Calculated with PBEsol in the unnamed plane-wave code, the electron mean free path at 300 K, electron–phonon coupling constant and formation energy of 15 crystals that contain copper are set out below.

| crystal | structure | electron mean free path at 300 K (nm) | electron–phonon coupling λ | formation energy (eV/atom) |
|---|---|---|---|---|
| CuW3 | Cu3Au type | 7.41 | 0.451 | 0.29 |
| CuMo | P4/mmm | 6.17 | 0.518 | 0.22 |
| CuRuMo2 | Cmmm | 5.80 | 0.544 | 0.15 |
| CuAg | Pmmn | 28.31 | 0.198 | 0.13 |
| Cu2Ge | P-62m | 9.05 | 0.437 | 0.05 |
| Cu5Ag | P4/mmm | 35.18 | 0.140 | 0.05 |
| CuAu3 | Pmm2 | 21.91 | 0.245 | 0.02 |
| InCu3 | P6_3/mmc | 15.72 | 0.300 | -0.01 |
| CuPtIrRu | P4mm | 12.00 | 0.215 | -0.03 |
| InCuAuSn | P3m1 | 14.16 | 0.362 | -0.15 |
| YCu | CsCl type | 6.71 | 0.378 | -0.22 |
| CaCu2Ge2 | I4/mmm | 12.53 | 0.311 | -0.42 |
| AlCu2Pt | I-4m2 | 15.42 | 0.270 | -0.49 |
| Zr3Al3Cu2Pt | P-62m | 5.18 | 0.262 | -0.67 |
| Ti2Al2Cu2PtRh | P-4m2 | 2.13 | 0.568 | -0.68 |

At 0.29 eV/atom, the formation energy of CuW3 is the highest in the table. The formation energy of Ti2Al2Cu2PtRh, at -0.68 eV/atom, is the lowest. No clear pattern links the electron mean free path at 300 K to the formation energy in these data. Compare InCu3 and AlCu2Pt: the electron mean free path at 300 K differs little (15.72 nm against 15.42 nm), while the formation energy differs markedly (-0.01 eV/atom against -0.49 eV/atom). The 3 crystals that contain aluminium have a mean formation energy of -0.61 eV/atom, against 0.01 eV/atom for the rest.